**Band gap and formation energy calculated for crystals that contain barium**

In this example, 11 crystals that contain barium are compared. Their band gap and formation energy were calculated with r2SCAN, using VASP 6.6.1. It should be kept in mind that the mean atomic mass follows from the formula and is not a result of the calculations.

```
crystal      structure  band gap (eV)  mean atomic mass (u)  formation energy (eV/atom)
Cs2BaV4O12      P4/mmm            3.1                 42.05                      -2.724
BaZr2SnO6         Cmcm            2.8                 53.45                      -3.141
BaZnO2            R-3m            2.8                 58.68                      -2.131
Ba2CdSe3          Pnma            2.1                104.00                      -1.859
Ba2BiAsO6        Fm-3m            2.0                 65.46                      -2.174
BaMg2Bi2         P-3m1            1.1                120.78                      -0.798
Ba3Zr2S7        I4/mmm            0.8                 68.24                      -2.196
RbKBa6           P-6m2            0.0                118.57                       0.125
BaIn3       Cu3Au type            0.0                120.45                      -0.333
BaSr2Ca15         C2/m            0.0                 50.76                       0.015
Ba6SiGeO2       P4/mmm            0.0                 95.67                      -1.440
```

The 5 crystals that contain oxygen have a mean band gap of 2.1 eV. For the others, a mean of 0.7 eV is found. As a rule, crystals with a higher formation energy are seen to have a smaller band gap, although there are exceptions. An exception to this tendency is formed by Ba2CdSe3 and Ba3Zr2S7. The formation energy of Ba2CdSe3 is higher (-1.859 eV/atom against -2.196 eV/atom), yet its band gap (2.1 eV) is larger than that of Ba3Zr2S7 (0.8 eV).